Minimum optical phonon frequency and Debye temperature in crystals of space group P4/nmm

This table holds minimum optical phonon frequency and Debye temperature of 14 crystals of space group P4/nmm. Each value is a PBEsol result from VASP.

```
crystal  min. optical phonon at Γ (cm⁻¹)  elastic Debye temperature (K)
NaCdSb                              24.6                          171.3
KNaTe                               59.0                          182.3
BaHI                                63.0                          196.7
YAgSb2                              59.3                          256.6
LaRuC                               58.0                          270.2
HfSnSe                              74.5                          285.5
ZrCuSn2                             55.4                          301.4
CuW                                 83.1                          303.2
SrZnAsF                             74.6                          307.2
SrZnNF                              45.7                          318.4
TaNbN                               99.9                          440.8
ZrAl2Cu                            125.3                          450.6
TaMoN                              111.4                          536.0
HfTaC2                             112.1                          582.1
```

Of all entries, ZrAl2Cu shows the highest minimum optical phonon frequency (125.3 cm⁻¹) and NaCdSb the lowest (24.6 cm⁻¹). Debye temperature and minimum optical phonon frequency tend to rise together. A higher Debye temperature usually comes with a higher minimum optical phonon frequency.

SrZnNF and BaHI go against this. SrZnNF has the higher Debye temperature (318.4 K against 196.7 K), yet its minimum optical phonon frequency is lower: 45.7 cm⁻¹ against 63.0 cm⁻¹. Also against the tendency: ZrCuSn2 has a higher Debye temperature than YAgSb2 (301.4 K and 256.6 K), while its minimum optical phonon frequency is lower (55.4 cm⁻¹ and 59.3 cm⁻¹). Of the crystals listed, 3 contain tantalum. For them the minimum optical phonon frequency averages 107.8 cm⁻¹. The remaining crystals average 65.7 cm⁻¹.